### Substitution energy, change in volume per atom and distance to the site's neighbours of zirconium-doped crystals

Each row of the table belongs to one of 8 zirconium-doped crystals and shows its substitution energy, change in volume per atom and distance to the site's neighbours, as UPET calculates them with PET-OMAD-S.

```
crystal  crystal structure                      defect  substitution energy (eV)  change in volume (%)  mean distance to neighbours (Å)
NbC              rock salt  Zr-doped, cell of 32 atoms                    -0.859                 0.841                           2.2608
TaNbVC3               P3m1  Zr-doped, cell of 24 atoms                    -0.775                 1.155                           2.2562
Hf                     hcp  Zr-doped, cell of 36 atoms                    -0.009                 0.092                           3.1418
Hf8C5                 R-3m  Zr-doped, cell of 26 atoms                     0.037                 0.247                           2.2941
Ti2WSi6               C222  Zr-doped, cell of 36 atoms                     0.382                 1.464                           2.7083
Al3InO6                 R3  Zr-doped, cell of 40 atoms                     0.470                 3.261                           2.0706
Ti3WC4                R-3m  Zr-doped, cell of 32 atoms                     0.476                 1.773                           2.2283
TaNbO5                  Pm  Zr-doped, cell of 28 atoms                     0.559                 1.549                           2.0759
```

The smallest change in volume per atom belongs to Zr-doped Hf (0.092 %), the largest change in volume per atom to Zr-doped Al3InO6 (3.261 %). Crystals with a larger distance to the site's neighbours mostly have a smaller change in volume per atom. Zr-doped Ti2WSi6 runs against this tendency: its distance to the site's neighbours is larger than that of Zr-doped NbC (2.7083 Å against 2.2608 Å), yet its change in volume per atom is larger (1.464 % against 0.841 %). A similar distance to the site's neighbours, 2.0706 Å for Zr-doped Al3InO6 and 2.0759 Å for Zr-doped TaNbO5, does not bring a similar change in volume per atom. The values are 3.261 % and 1.549 %. Neutral defects are considered throughout, and the energies use the pure elements as the reservoir for exchanged atoms.